For each of 11 crystals with the cubic Laves structure, the table gives mean nearest-neighbour distance and density of states near the Fermi level. Values are results of PBEsol calculations carried out with VASP 6.6.1.

```
crystal  mean nearest-neighbour distance (Å)  DOS within 0.2 eV of the Fermi level (states/eV per atom)
Au2Sb                                  2.936                                                      0.271
CaGa2                                  2.925                                                      0.464
BeCu2                                  2.450                                                      0.485
TiCr2                                  2.533                                                      0.545
TaBe2                                  2.421                                                      0.676
ThOs2                                  2.857                                                      0.852
LuFe2                                  2.621                                                      0.872
ThRh2                                  2.824                                                      0.918
HfHg2                                  2.970                                                      1.098
ThRu2                                  2.831                                                      1.200
GdCo2                                  2.623                                                      1.365
```

No clear dependence of the density of states near the Fermi level on the mean nearest-neighbour distance can be read from the table. The mean nearest-neighbour distance of LuFe2 (2.621 Å) is close to that of GdCo2 (2.623 Å), while their densities of states near the Fermi level differ markedly: 0.872 states/eV per atom against 1.365 states/eV per atom. HfHg2 has the largest mean nearest-neighbour distance in this set (2.970 Å). The smallest value is that of TaBe2 (2.421 Å).